Densities of states near the Fermi level calculated for crystals of three elements

For 10 crystals of three elements, the densities of states near the Fermi level are given in the following table. The values were obtained from calculations with HSE06 in VASP. For the relaxation of the crystal structures, which was done before these calculations, r2SCAN had been used. No calculation is needed for the mean atomic mass, since it follows from the formula of each crystal.

```json
[
  {"crystal": "GaMo2C", "structure": "P6_3/mmc", "mean atomic mass (u)": 68.41, "DOS within 0.2 eV of the Fermi level (states/eV per atom)": 0.427},
  {"crystal": "InNiSb", "structure": "half-Heusler", "mean atomic mass (u)": 98.42, "DOS within 0.2 eV of the Fermi level (states/eV per atom)": 0.269},
  {"crystal": "Zr4CN3", "structure": "Cmmm", "mean atomic mass (u)": 52.37, "DOS within 0.2 eV of the Fermi level (states/eV per atom)": 0.241},
  {"crystal": "Hf4CN3", "structure": "Cmmm", "mean atomic mass (u)": 96.00, "DOS within 0.2 eV of the Fermi level (states/eV per atom)": 0.216},
  {"crystal": "Hf3BN2", "structure": "Immm", "mean atomic mass (u)": 95.72, "DOS within 0.2 eV of the Fermi level (states/eV per atom)": 0.173},
  {"crystal": "AlFe5Si4", "structure": "P4/mmm", "mean atomic mass (u)": 41.85, "DOS within 0.2 eV of the Fermi level (states/eV per atom)": 0.121},
  {"crystal": "Cd3SiO", "structure": "Imma", "mean atomic mass (u)": 76.26, "DOS within 0.2 eV of the Fermi level (states/eV per atom)": 0.110},
  {"crystal": "ScNiO3", "structure": "R-3c", "mean atomic mass (u)": 30.33, "DOS within 0.2 eV of the Fermi level (states/eV per atom)": 0.085},
  {"crystal": "Cu3AsSe4", "structure": "I-42m", "mean atomic mass (u)": 72.68, "DOS within 0.2 eV of the Fermi level (states/eV per atom)": 0.057},
  {"crystal": "CaAuSb", "structure": "P6_3mc", "mean atomic mass (u)": 119.60, "DOS within 0.2 eV of the Fermi level (states/eV per atom)": 0.019}
]
```

The lowest density of states near the Fermi level in this set, 0.019 states/eV per atom, belongs to CaAuSb, and the highest density of states near the Fermi level, 0.427 states/eV per atom, belongs to GaMo2C. No clear relation between mean atomic mass and density of states near the Fermi level can be seen in this table. A mean density of states near the Fermi level of 0.295 states/eV per atom is found for the 3 crystals that contain carbon, and one of 0.119 states/eV per atom for all the others.